For 11 crystals that contain zirconium, volume per atom and density as calculated with PBE using the unnamed code. Mean atomic mass follows from the formula, not from the calculations.

```
crystal,structure,volume per atom (Å³),mean atomic mass (u),density (g/cm³)
Mg5ZrN2,P6/mmm,19.5,30.1,2.57
MgZrH4,I4/mmm,9.4,19.9,3.51
ZrSi6,P6/mmm,17.2,37.1,3.57
Zr3HfS8,P2/m,26.4,59.1,3.71
ZrH5,Cm,6.7,16.0,3.96
MgZr2H6,P-3m1,8.9,23.6,4.40
ZrAl5N6,P-6m2,9.5,25.8,4.51
Zr2TiO6,C2/m,13.0,36.3,4.64
ZrTi2B3,P-6m2,12.8,36.6,4.72
Zr2Pd2Se,Pmmm,29.7,94.9,5.30
ZrBiS3,R-3c,23.0,79.3,5.73
```

On the whole, the larger the volume per atom, the higher the mean atomic mass. Against the trend, Mg5ZrN2 has a larger volume per atom than ZrTi2B3, 19.5 Å³ against 12.8 Å³, while its mean atomic mass of 30.1 u is lower than the 36.6 u of ZrTi2B3.